Volume per atom, effective hole mass and effective electron mass for a set of crystals that contain magnesium

Values of volume per atom, effective hole mass and effective electron mass for 9 crystals that contain magnesium are given below. They were calculated with SIESTA at the PBEsol+D3 level. Mean atomic mass comes from the chemical formula, not from the calculations.

<table>
<tr><th>crystal</th><th>mean atomic mass (u)</th><th>volume per atom (Å³)</th><th>hole mass (mₑ)</th><th>electron mass (mₑ)</th></tr>
<tr><td>MgF2 (rutile)</td><td>21</td><td>11.066</td><td>2.92</td><td>0.52</td></tr>
<tr><td>MgCd2Se3 (P3m1)</td><td>81</td><td>27.019</td><td>0.27</td><td>0.10</td></tr>
<tr><td>MgB2I8 (P-3m1)</td><td>96</td><td>37.281</td><td>0.85</td><td>0.38</td></tr>
<tr><td>MgZnI4 (P2/m)</td><td>100</td><td>31.530</td><td>0.68</td><td>0.46</td></tr>
<tr><td>MgCd2Te3 (P3m1)</td><td>105</td><td>33.242</td><td>0.23</td><td>0.10</td></tr>
<tr><td>Mg4CdSe4S (Imm2)</td><td>56</td><td>25.537</td><td>0.53</td><td>0.19</td></tr>
<tr><td>MgCd2S3 (P3m1)</td><td>58</td><td>23.669</td><td>0.41</td><td>0.17</td></tr>
<tr><td>MgZn2CdO4 (P1)</td><td>41</td><td>13.260</td><td>0.55</td><td>0.18</td></tr>
<tr><td>MgS (P6_3mc)</td><td>28</td><td>22.540</td><td>0.76</td><td>0.25</td></tr>
</table>

In most cases, the crystal with the higher mean atomic mass also has the larger volume per atom. Compare MgZnI4 with MgB2I8. The mean atomic mass is 100 u for MgZnI4 and 96 u for MgB2I8. The volume per atom is 31.530 Å³ for MgZnI4 and 37.281 Å³ for MgB2I8, so MgZnI4 has the smaller volume per atom despite its higher mean atomic mass. The largest volume per atom is found for MgB2I8, with 37.281 Å³. The smallest is found for MgF2, with 11.066 Å³.